## Crystals of space group R3m compared by elastic constant C11, density and volume per atom

Using UPET at the PET-OMAD-S level, we computed the elastic constant C11, density and volume per atom of 12 crystals of space group R3m. The table collects these results.

```
crystal,C11 (GPa),density (g/cm³),volume per atom (Å³)
Si5GeC4,310.61,3.51,12.368
ScAlSb2,61.52,4.12,31.759
CdSiSbP,28.97,4.88,24.970
PtSn3SeS7,63.36,5.18,22.836
Ga7Sb6As,91.18,5.54,27.673
AlGaBiAs,79.76,5.81,27.217
Na4HgRh2Si,58.91,6.15,17.781
CdRuAsP,112.57,6.30,21.031
Ti2NbN2,381.92,6.37,11.304
ZrNbC,261.12,7.12,15.255
TaSiGeC,163.16,7.37,16.551
PtPbTeSe,96.87,10.43,24.228
```

Compare the volume per atom with the elastic constant C11: where the first is larger, the second is usually lower. The tendency does not hold for Ga7Sb6As and Na4HgRh2Si. The volume per atom of Ga7Sb6As is larger, 27.673 Å³ against 17.781 Å³, but its elastic constant C11, 91.18 GPa, is higher than that of Na4HgRh2Si, 58.91 GPa.

Another case that goes against the trend involves ScAlSb2 and CdSiSbP. Although the volume per atom of ScAlSb2 (31.759 Å³) is larger than that of CdSiSbP (24.970 Å³), the elastic constant C11 of ScAlSb2 (61.52 GPa) is higher than that of CdSiSbP (28.97 GPa). Among the crystals that contain carbon, 3 in number, the elastic constant C11 averages 244.96 GPa. The other crystals average 108.34 GPa.

Calculations of this kind do not tell us whether all of these crystals can be made, and some of them exist only on paper.